The mean nearest-neighbour distance, minimum direct gap and surface energy shown here were calculated for 8 films with (11-20) faces with Quantum ESPRESSO at the PBEsol level.

| crystal | crystal structure | film | mean nearest-neighbour distance (Å) | minimum direct gap (eV) | surface energy (J/m²) |
|---|---|---|---|---|---|
| MgCd2AsP(11-20) | P3m1 | 4.2 Å | 2.597 | 0.946 | 0.602 |
| HgCdSe2(11-20) | P3m1 | 8.7 Å | 2.592 | 1.069 | 0.226 |
| SrCa3O4(11-20) | R-3m | 5.2 Å | 2.336 | 1.405 | 1.605 |
| ScGaHgO4(11-20) | R3m | 8.3 Å | 1.978 | 1.629 | 0.740 |
| Cd2SeS(11-20) | P3m1 | 8.4 Å | 2.508 | 1.689 | 0.325 |
| YTeF(11-20) | R-3m | 4.1 Å | 2.547 | 1.946 | 0.385 |
| Li2NbSbO6(11-20) | R-3 | 10.3 Å | 1.924 | 2.268 | 1.249 |
| NaNbO3(11-20) | R3c | 5.5 Å | 1.970 | 3.388 | 0.758 |

The surface energy ranges from 0.226 J/m² for HgCdSe2(11-20) to 1.605 J/m² for SrCa3O4(11-20). For most crystals, the larger the mean nearest-neighbour distance, the lower the surface energy. Compare MgCd2AsP(11-20) and Cd2SeS(11-20). With 2.597 Å, the mean nearest-neighbour distance of MgCd2AsP(11-20) is larger than the 2.508 Å of Cd2SeS(11-20), yet its surface energy, 0.602 J/m², is higher than 0.325 J/m². A further case is SrCa3O4(11-20) against NaNbO3(11-20). Although SrCa3O4(11-20) has the larger mean nearest-neighbour distance (2.336 Å versus 1.970 Å), its surface energy is higher, at 1.605 J/m² compared with 0.758 J/m² for NaNbO3(11-20). Averaged over the 4 crystals that contain oxygen, the surface energy is 1.088 J/m². For the remaining crystals it is 0.385 J/m².